## Table of distance to the site's neighbours and maximum gap near the Fermi level for point defects in crystals that contain gallium

The following table contains the distance to the site's neighbours and maximum gap near the Fermi level of 11 point defects in crystals that contain gallium. These values were obtained by calculation with PBEsol, run in VASP 6.6.1.

```
crystal	crystal structure	defect	mean distance to neighbours (Å)	max. gap near the Fermi level (eV)
Ga4Te2SeS	–	25% Ge, sheet	2.60	0.32
GaBPN	Pmn2_1	Hg-doped, cell of 32 atoms	2.21	0.44
Ga6AsP5	Pm	8.33% Ge	2.39	0.54
Al3GaSb4	R3m	Si-doped, cell of 32 atoms	2.46	0.60
Al5GaP2N4	P31m	20% Pb	2.54	0.77
GaIn3P4	P-43m	Zn-doped, cell of 32 atoms	2.38	0.81
AlGa4AsP4	R3m	Si-doped, cell of 30 atoms	2.28	0.97
Al3Ga3PN5	P1	6.67% S	2.32	1.53
ScGaN2	P-4m2	25% O	2.11	1.76
Ga2O3	R-3c	25% Cd	2.25	1.91
Al3GaO6	R3	16.7% Zr	2.16	2.88
```

Crystals with a larger distance to the site's neighbours tended to have a smaller maximum gap near the Fermi level. Compared with Hg-doped GaBPN, Zn-doped GaIn3P4 had a larger distance to the site's neighbours, 2.38 Å against 2.21 Å, and yet a larger maximum gap near the Fermi level, 0.81 eV against 0.44 eV, contrary to the tendency. No crystal in the table exceeded Ga4Te2SeS with 25% Ge in distance to the site's neighbours (2.60 Å), and none fell below ScGaN2 with 25% O (2.11 Å).